Formation energy and density of crystals that contain bismuth

This screening covered 9 crystals that contain bismuth. Their formation energy and density were computed with PET-MAD-S 1.6 in UPET and are collected in the table. The mean atomic mass is not a calculated result. It follows directly from the chemical formula.

| crystal | formation energy (eV/atom) | mean atomic mass (u) | density (g/cm³) |
|---|---|---|---|
| SrMg2Bi2 (P-3m1) | -0.770 | 110.8 | 5.68 |
| Na6BiP (P-6m2) | -0.463 | 47.2 | 2.92 |
| Be3InBi2P (P-6m2) | 0.170 | 84.4 | 6.48 |
| BiTe (zinc blende) | 0.311 | 168.3 | 5.88 |
| Al3Ga3BiSb3As2 (Cm) | -0.287 | 84.5 | 5.14 |
| Li9BiSb2 (Immm) | -0.700 | 42.9 | 3.99 |
| Li3Mg2Bi2 (C2/m) | -0.146 | 69.6 | 4.92 |
| Cs2BiSbTe4 (C2/m) | -0.690 | 138.4 | 5.64 |
| CuBiTe2 (R3m) | -0.011 | 131.9 | 6.63 |

- CuBiTe2 has the highest density in the set, at 6.63 g/cm³, while the lowest density belongs to Na6BiP, at 2.92 g/cm³.
- Sorting the table by density shows the mean atomic mass mostly increasing along with it.
- The rule does not hold for every pair. Although Be3InBi2P has the higher density (6.48 g/cm³, compared with 5.64 g/cm³ for Cs2BiSbTe4), its mean atomic mass of 84.4 u is lower than the 138.4 u of Cs2BiSbTe4.
- The lower density of Cs2BiSbTe4 despite its heavier atoms comes from the room they occupy. Each atom takes up 40.76 Å³, compared with 21.63 Å³ in Be3InBi2P.
- Mean density: 6.05 g/cm³ for the 3 crystals that contain tellurium, 4.86 g/cm³ for all others.